# Crystals that contain tin: elastic constant C44, mean nearest-neighbour distance and elastic constant C13

Below are calculated values of the elastic constant C44, mean nearest-neighbour distance and elastic constant C13 for 6 crystals that contain tin. The method throughout was PBEsol, run in VASP 6.6.1.

| crystal | structure | C44 (GPa) | mean nearest-neighbour distance (Å) | C13 (GPa) |
|---|---|---|---|---|
| CaSn2Sb2 | P-3m1 | 12.4 | 3.08 | 14.9 |
| BaTi2SnO6 | P4/mmm | 90.8 | 2.12 | 117.2 |
| Si7Sn | I-42m | 65.6 | 2.38 | 57.5 |
| MgSnAs2 | I-42d | 30.5 | 2.62 | 42.6 |
| AlSnS2F | P4/mmm | 48.5 | 2.29 | 40.8 |
| In2CdSnAs4 | I-42m | 33.9 | 2.63 | 44.5 |

Where the mean nearest-neighbour distance is larger, the elastic constant C44 is mostly lower, though not in every case. Si7Sn goes against this: its mean nearest-neighbour distance is larger than that of AlSnS2F (2.38 Å against 2.29 Å), yet its elastic constant C44 is higher (65.6 GPa against 48.5 GPa).